### Table: mean nearest-neighbour distance and density of states near the Fermi level of crystals that contain tellurium

Below are the mean nearest-neighbour distance and density of states near the Fermi level of 13 crystals that contain tellurium. None of these values is measured: each was calculated with PBE+D3(BJ), using VASP.

| crystal | mean nearest-neighbour distance (Å) | DOS within 0.2 eV of the Fermi level (states/eV per atom) |
|---|---|---|
| Sc4Te3 (R-3m) | 2.88 | 0.8 |
| YPTe2Se2 (P-6m2) | 2.82 | 0.4 |
| HfTeSe (P-6m2) | 2.79 | 0.4 |
| HfTaVTe6 (P3m1) | 2.78 | 0.6 |
| Cd2SbPTe6 (Cm) | 2.74 | 0.4 |
| Hf2VTe3Se3 (P3m1) | 2.67 | 0.4 |
| Pt2Te3 (R-3m) | 2.66 | 0.3 |
| HfTiTe2Se2 (P2/m) | 2.66 | 0.3 |
| IrTe2 (C2/m) | 2.63 | 0.2 |
| NbWTe2Se2 (P3m1) | 2.63 | 0.6 |
| PtTe (R-3m) | 2.60 | 0.5 |
| Nb2TeS3 (P3m1) | 2.52 | 1.0 |
| Fe2TeSe (P4/nmm) | 2.43 | 0.7 |

The mean nearest-neighbour distance and the density of states near the Fermi level do not appear to be related in any clear way for these crystals. The highest density of states near the Fermi level here is that of Nb2TeS3, 1.0 states/eV per atom, and the lowest is found for IrTe2, 0.2 states/eV per atom.